The following table covers 10 crystals that contain selenium. It shows their calculated minimum direct gaps, obtained with LDA in PySCF. Before these calculations, each structure had been relaxed with rev-vdW-DF2. One column needs no calculation at all. The mean atomic mass comes straight from the chemical formula.

```
crystal           minimum direct gap (eV)  mean atomic mass (u)
MoTeSe (P6_3mc)                       1.2                 100.8
GeSe (wurtzite)                       1.1                  75.8
W2Mo2Te7Se (Pm)                       0.8                 127.6
Sn4Se3S (Pm)                          0.7                  93.0
PbSe (Cmcm)                           0.6                 143.1
MoTeSe (P-6m2)                        0.6                 100.8
PtSnSe2S2 (P2/m)                      0.4                  89.3
GeSe (R3m)                            0.4                  75.8
Bi2Te2Se (R3m)                        0.3                 150.4
Pb4SeS3 (P4/mmm)                      0.2                 125.5
```

Put the minimum direct gap column next to the mean atomic mass column and no pattern appears. In this set there is no clear link between them. The largest minimum direct gap in this set belongs to MoTeSe (P6_3mc), and the smallest minimum direct gap belongs to Pb4SeS3. Their values are 1.2 eV and 0.2 eV.